Exercise on point defects in crystals that contain bismuth: distance to the site's neighbours and change in volume per atom

The table below lists the distance to the site's neighbours and change in volume per atom of 8 point defects in crystals that contain bismuth, all calculated with PBE in CP2K 2026.2.

| crystal | crystal structure | defect | mean distance to neighbours (Å) | change in volume (%) |
|---|---|---|---|---|
| YPtBi | R3m | 25% Zn, −1.5% biaxial strain in the (111) plane | 2.947 | 3.0 |
| NbSi2BiO8 | I-4m2 | B-doped, cell of 36 atoms | 1.718 | −0.1 |
| PtBi2 | P31m | 16.7% Pb | 2.832 | −0.4 |
| CsBi2 | cubic Laves | Sb-doped, cell of 24 atoms | 3.465 | −0.5 |
| LuBi | rock salt | 12.5% Hf | 3.052 | −1.9 |
| VBi2AsO8 | I-4 | Si-doped, cell of 24 atoms | 2.374 | 1.6 |
| Bi2SeO2 | I4/mmm | Sb-doped, cell of 25 atoms | 3.646 | 2.5 |
| Bi | R-3m | 3.12% Pb | 3.127 | 0.2 |

The change in volume per atom ranges from −1.9 % for LuBi with 12.5% Hf to 3.0 % for YPtBi with 25% Zn. In this table the change in volume per atom and the distance to the site's neighbours show no clear relation to each other.